The following table collects mean nearest-neighbour distance and elastic constant C44 for 8 crystals with the cubic perovskite structure. These are calculated values, obtained with revTPSS using VASP.

```
crystal  mean nearest-neighbour distance (Å)  C44 (GPa)
CsPbBr3                                3.224          4
CsCaBr3                                3.104          8
PbZrO3                                 2.256         64
HfPbO3                                 2.234         72
CaTiO3                                 2.100         98
PbTiO3                                 2.139        100
SrTiO3                                 2.128        113
BaTiO3                                 2.174        126
```

The mean nearest-neighbour distance and the elastic constant C44 tend to move in opposite directions: where the mean nearest-neighbour distance is larger, the elastic constant C44 is mostly lower. We should not read too much into this tendency. For BaTiO3 the mean nearest-neighbour distance is 2.174 Å and for CaTiO3 it is 2.100 Å, so BaTiO3 has the larger mean nearest-neighbour distance. Its elastic constant C44, however, is higher, at 126 GPa against 98 GPa. The series CaTiO3 2.100 Å, SrTiO3 2.128 Å, BaTiO3 2.174 Å differs in a single element, taken further down the same group each time. Along it the mean nearest-neighbour distance grows at every step. The mean nearest-neighbour distance ranges from 2.100 Å for CaTiO3 to 3.224 Å for CsPbBr3.